Calculated change in volume per atom, distance to the site's neighbours and maximum gap near the Fermi level of point defects in crystals that contain aluminium

Using SIESTA 5.4.2 with LDA, I obtained the change in volume per atom, distance to the site's neighbours and maximum gap near the Fermi level of 7 point defects in crystals that contain aluminium, listed in the table below.

```
crystal    crystal structure                      defect  change in volume (%)  mean distance to neighbours (Å)  max. gap near the Fermi level (eV)
GaAlN2                 P-4m2                      25% Ge                  1.18                            1.931                                2.67
ScAlGa2O6                 R3                     8.33% N                  1.26                            2.013                                3.14
Ba2AlSbO6              Fm-3m  Zn-doped, cell of 40 atoms                  1.90                            2.032                                1.31
Sc3Al2N5                Immm                       10% C                  1.32                            2.132                                0.25
AlIn5P6                   Pm  Cd-doped, cell of 24 atoms                 −0.46                            2.501                                0.94
GaAlSb2                  R3m                      25% Zn                 −0.62                            2.601                                0.32
Al3InAs4               P-43m  Sn-doped, cell of 32 atoms                  1.66                            2.619                                0.91
```

In this set, the maximum gap near the Fermi level is largest for ScAlGa2O6 with 8.33% N and smallest for Sc3Al2N5 with 10% C. The maximum gap near the Fermi level and the distance to the site's neighbours mostly move in opposite directions in this table: a larger maximum gap near the Fermi level usually goes with a smaller distance to the site's neighbours. For Sn-doped Al3InAs4 and Sc3Al2N5 with 10% C, the trend is reversed: Sn-doped Al3InAs4 has the larger maximum gap near the Fermi level of the two (0.91 eV and 0.25 eV), but the distance to the site's neighbours of Sn-doped Al3InAs4 (2.619 Å) is larger than that of Sc3Al2N5 with 10% C (2.132 Å). Separating the 3 crystals that contain gallium from the rest gives mean maximum gaps near the Fermi level of 2.04 eV and 0.85 eV, respectively.